**Calculated surface energy and work function of films that contain niobium**

These are calculated values, not measured ones: surface energy and work function for 15 films that contain niobium, computed with PBEsol using VASP.

| crystal | crystal structure | film | surface energy (J/m²) | work function (eV) |
|---|---|---|---|---|
| Nb2C(10-10) | CdI2 type | 10.8 Å | 3.35 | 3.3 |
| ZrNb3C2N2(11-20) | P3m1 | 7.7 Å | 3.22 | 3.9 |
| Nb2W3(010) | Fmmm | 6.8 Å | 3.21 | 4.8 |
| TiNbAlC(11-20) | P-3m1 | 6.1 Å | 2.75 | 3.4 |
| Nb2CrFe(110) | P4/mmm | 6.5 Å | 2.75 | 4.5 |
| TiNbAl2Ru4(11-20) | R-3m | 8.6 Å | 2.71 | 4.7 |
| NbMoB4(11-20) | P6/mmm | 6.2 Å | 2.61 | 5.0 |
| Nb2W(001) | Fmmm | 20.6 Å | 2.37 | 4.6 |
| TiNbSi4(010) | Amm2 | 5.3 Å | 2.19 | 4.6 |
| ZrNb3(010) | Cmmm | 12.0 Å | 1.97 | 4.3 |
| Nb4CN2(100) | I-4m2 | 10.9 Å | 1.84 | 3.5 |
| TiNbC2(110) | P4/mmm | 11.0 Å | 1.71 | 3.9 |
| NbCd3(111) | Cu3Au type | 7.3 Å | 1.53 | 4.2 |
| Ta2Nb3CN4(110) | I4/mmm | 4.4 Å | 1.43 | 3.4 |
| KNbS2(11-20) | P6_3/mmc | 3.4 Å | 0.82 | 3.3 |

The surface energy does not follow the work function in any clear way across these crystals. The mean work function is 3.6 eV among the 6 crystals that contain carbon and 4.4 eV among the others.